The calculated mean nearest-neighbour distance and electron affinity of a set of single layers

What follows is a set of 8 single layers, with the mean nearest-neighbour distance and electron affinity of each worked out by calculation with RPBE in GPAW.

| crystal | mean nearest-neighbour distance (Å) | electron affinity (eV) |
|---|---|---|
| AlN | 1.8207 | 2.349 |
| Al3P2N | 1.9825 | 2.875 |
| B3P2N | 1.6061 | 3.426 |
| Ga3P2N | 2.0389 | 4.091 |
| HfTeSe | 2.7793 | 4.609 |
| MnBi2Se4 | 2.8331 | 4.629 |
| VTe2 | 2.7416 | 4.670 |
| HfS2 | 2.5745 | 4.984 |

MnBi2Se4 has the largest mean nearest-neighbour distance in the table, 2.8331 Å, and B3P2N the smallest mean nearest-neighbour distance, 1.6061 Å. The mean nearest-neighbour distance and the electron affinity move together for most of these crystals, a larger mean nearest-neighbour distance generally coming with a larger electron affinity. One pair that breaks the pattern is HfTeSe and HfS2. Although HfTeSe has a larger mean nearest-neighbour distance (2.7793 Å, compared with 2.5745 Å for HfS2), its electron affinity is smaller (4.609 eV, compared with 4.984 eV).